Volume per atom, formation energy and density computed for a set of crystals that contain zirconium

For this entry we calculated the volume per atom, formation energy and density of 16 crystals that contain zirconium, using PBEsol as implemented in VASP.

| crystal | volume per atom (Å³) | formation energy (eV/atom) | density (g/cm³) |
|---|---|---|---|
| ZrSiO4 (P2_1/c) | 10.043 | -3.028 | 5.1 |
| ZrTiC2 (R-3m) | 11.340 | -0.866 | 6.0 |
| Zr4HfN5 (I4/m) | 11.711 | -1.976 | 8.7 |
| BaSc2ZrO6 (Pmc2_1) | 12.590 | -3.386 | 5.5 |
| ZrGeN2 (R-3m) | 12.664 | -0.709 | 6.3 |
| CaZr2PbO6 (I-42m) | 13.433 | -2.961 | 6.5 |
| KLaZr2O6 (I-42m) | 13.682 | -3.293 | 5.5 |
| Zr2VMn4W (R-3m) | 13.731 | -0.090 | 9.6 |
| LiZr2BiO6 (Pmm2) | 14.012 | -2.648 | 5.9 |
| BaSrZrSnO6 (P4/mmm) | 14.055 | -2.864 | 6.3 |
| BaSrZrO4 (Cmcm) | 15.937 | -3.211 | 5.7 |
| ZrHfTa2Si4 (Pmmm) | 16.298 | -0.427 | 9.5 |
| Zr4Ag4Si3Ge5 (I4mm) | 17.200 | -0.456 | 7.5 |
| ZrSi (Cmmm) | 17.539 | -0.642 | 5.6 |
| Zr2PdSb3 (P-4m2) | 21.814 | -0.650 | 8.3 |
| SrZrPI (R3m) | 26.291 | -1.153 | 5.3 |

The density and the formation energy mostly rise together here, with a few crystals out of step. An exception to watch for is CaZr2PbO6. Its density of 6.5 g/cm³ is above the 5.6 g/cm³ of ZrSi, and still its formation energy (-2.961 eV/atom) is lower than that of ZrSi (-0.642 eV/atom). The highest formation energy belongs to Zr2VMn4W, with -0.090 eV/atom, and the lowest formation energy to BaSc2ZrO6, with -3.386 eV/atom. The density barely differs between BaSrZrO4 (5.7 g/cm³) and ZrSi (5.6 g/cm³). The formation energy does: -3.211 eV/atom against -0.642 eV/atom. For the 7 entries that contain oxygen, the mean formation energy comes to -3.056 eV/atom. For all other entries it is -0.774 eV/atom.